### Calculated minimum direct gap, electron affinity and ionisation energy of films that contain gallium

This table gives calculated values of the minimum direct gap, electron affinity and ionisation energy for 10 films that contain gallium, with every calculation done in SIESTA 5.4.2 at the PBE+D3 level. All calculations were done on structures that had previously been relaxed with PBEsol.

```
crystal             crystal structure    film  minimum direct gap (eV)  electron affinity (eV)  ionisation energy (eV)
Ga2O3(100)                       C2/m  17.9 Å                    2.204                     4.8                   6.983
AlGaInN3(001)                    P2_1  14.7 Å                    1.742                     4.3                   6.029
GaP(10-10)                   wurtzite   6.6 Å                    1.678                     3.6                   5.153
Al2Ga2InP5(100)                  Imm2   7.8 Å                    1.657                     4.1                   5.226
GaIn3P4(11-20)                    R3m   8.2 Å                    1.641                     3.8                   5.131
GaAlAs2(11-20)                   P3m1  10.0 Å                    1.611                     3.8                   5.196
Al3Ga2SbAs4(11-20)                R3m   8.2 Å                    1.309                     4.0                   4.929
AlGa4Sb5(11-20)                   R3m   8.7 Å                    1.123                     3.8                   4.441
Al2GaInSb4(010)                    Cm   8.8 Å                    1.101                     3.8                   4.570
AlGaInSb3(100)                   Imm2   8.9 Å                    0.741                     3.7                   4.463
```

There is a tendency in the table for a higher ionisation energy to go together with a larger electron affinity, even if not every crystal fits it. One exception can be seen when comparing GaP(10-10) with AlGa4Sb5(11-20). Although GaP(10-10) has the higher ionisation energy (5.153 eV against 4.441 eV), its electron affinity of 3.6 eV is smaller than that of AlGa4Sb5(11-20), which is 3.8 eV. The same kind of deviation also appears for GaAlAs2(11-20) and Al3Ga2SbAs4(11-20). Although GaAlAs2(11-20) has the higher ionisation energy, with 5.196 eV compared to 4.929 eV for Al3Ga2SbAs4(11-20), its electron affinity is smaller, at 3.8 eV against 4.0 eV. The two ends of the range of electron affinity are Ga2O3(100), with the largest electron affinity of 4.8 eV, and GaP(10-10), with the smallest electron affinity of 3.6 eV.